This table reports calculated density and lattice parameter a for 13 crystals of space group P-6m2 that contain sulfur. All values come from PBE+D3(BJ) calculations performed in GPAW 26.7.0.

| crystal | density (g/cm³) | a (Å) |
|---|---|---|
| Ti2NbMoS8 | 4.15 | 3.2635 |
| V2SeS3 | 4.48 | 3.1802 |
| TiMo3S8 | 4.69 | 3.1822 |
| NbVS4 | 4.27 | 3.2313 |
| HfSeS | 7.04 | 3.5713 |
| W2Se3S | 9.19 | 3.2449 |
| NbMoSe2S2 | 5.95 | 3.2757 |
| TiSeS | 4.50 | 3.3837 |
| Ti2NbWS8 | 4.80 | 3.2605 |
| PtW3S8 | 7.87 | 3.1868 |
| ZrSeS | 4.92 | 3.5945 |
| WMoSe2S2 | 7.51 | 3.2130 |
| In4SeS3 | 4.90 | 3.9068 |

- No consistent tendency in the density can be read from the lattice parameter a for this set of crystals.
- Among the crystals in the table, In4SeS3 has the largest lattice parameter a, at 3.9068 Å, and V2SeS3 has the smallest lattice parameter a, at 3.1802 Å.
- The mean lattice parameter a is 3.4213 Å for the 8 entries that contain selenium and 3.2249 Å for all other entries.